Films with (100) faces: surface energy and ionisation energy

The table lists surface energy and ionisation energy for 9 films with (100) faces, calculated with r2SCAN in VASP 6.6.1.

```
crystal        crystal structure    film  surface energy (J/m²)  ionisation energy (eV)
HfSiO4(100)              P-42_1m   4.5 Å                  0.388                     8.5
CsAuBr3(100)              I4/mmm   7.6 Å                  0.134                     6.7
Cs2PdI6(100)              I4/mmm   4.4 Å                  0.141                     6.0
AlInP2(100)                P-4m2  10.0 Å                  0.858                     5.5
In5Sb2P3(100)               Imm2   6.5 Å                  0.591                     5.2
CuSbS2(100)                 Pnma   9.0 Å                  0.460                     5.1
PbSe2(100)                I4/mcm   6.4 Å                  0.358                     5.0
Y4ScAs5(100)                I4/m   9.0 Å                  1.021                     4.1
YSc4N5(100)                 C2/m   9.3 Å                  3.121                     3.9
```

Of all entries, HfSiO4(100) shows the highest ionisation energy (8.5 eV) and YSc4N5(100) the lowest (3.9 eV). Surface energy and ionisation energy tend to move in opposite directions: where surface energy is higher, ionisation energy is usually lower. AlInP2(100) and PbSe2(100) break the pattern. Surface energy: 0.858 J/m² for AlInP2(100), 0.358 J/m² for PbSe2(100). Ionisation energy: 5.5 eV for AlInP2(100), 5.0 eV for PbSe2(100), so the ionisation energy of AlInP2(100) is higher.